**Crystals that contain tin: mean nearest-neighbour distances**

For 12 crystals that contain tin, the mean nearest-neighbour distances given here were computed with CHGNet 0.3.0, using the chgnet package. Unlike the other columns, the mean atomic mass comes from the formula alone and not from the calculations.

| crystal | mean atomic mass (u) | mean nearest-neighbour distance (Å) |
|---|---|---|
| Si2GeSnO8 (Immm) | 31 | 1.838 |
| Li2SnO2 (P-3m1) | 33 | 2.099 |
| CaSn4O8 (R-3m) | 49 | 2.185 |
| SnO2 (P4_2/nmc) | 50 | 2.062 |
| Zr2HfSnO8 (Amm2) | 51 | 2.072 |
| Si3Sn (R3m) | 51 | 2.437 |
| Cu2ZnSnS4 (I-42m) | 55 | 2.341 |
| Sr2HfSnO6 (P4/mmm) | 57 | 2.227 |
| MgCdSn4O6 (P3m1) | 59 | 2.182 |
| Mn3Co3Sn2 (Amm2) | 72 | 2.471 |
| Ge7Sn (P-43m) | 78 | 2.524 |
| In3Pd8Sn (P-6m2) | 110 | 2.700 |

The mean nearest-neighbour distance and the mean atomic mass move largely in step, and a higher mean atomic mass is found mostly among the crystals whose mean nearest-neighbour distance is larger. Compare Si3Sn with MgCdSn4O6. The former has the larger mean nearest-neighbour distance, 2.437 Å against 2.182 Å, but its mean atomic mass is lower, 51 u against 59 u.